Below we give the minimum direct gaps for 9 crystals of three elements, as calculated with HSE12s in VASP. We relax all crystal structures with HSE06 before these calculations. The mean atomic mass does not come from the calculations but follows directly from the formula.

\begin{tabular}{lrrr}
\hline
crystal & structure & minimum direct gap (eV) & mean atomic mass (u) \\
\hline
AlCuTe2 & I-42d & 2.35 & 86.4 \\
AlSiP3 & Pnma & 1.86 & 29.6 \\
Mg3BN3 & P4/mmm & 1.61 & 18.0 \\
InAlN2 & Pna2\_1 & 2.98 & 42.5 \\
B2SbAs & Cm & 1.22 & 54.6 \\
KTlO & C2/m & 2.58 & 86.5 \\
Ba2MgAs2 & Cmc2\_1 & 1.51 & 89.8 \\
CdZnS2 & I-42d & 2.72 & 60.5 \\
Sr3SiO & Pnma & 0.69 & 61.4 \\
\hline
\end{tabular}

Across the table, the minimum direct gap gives no clear indication of the mean atomic mass. The table spans minimum direct gap values between 0.69 eV, for Sr3SiO, and 2.98 eV, for InAlN2.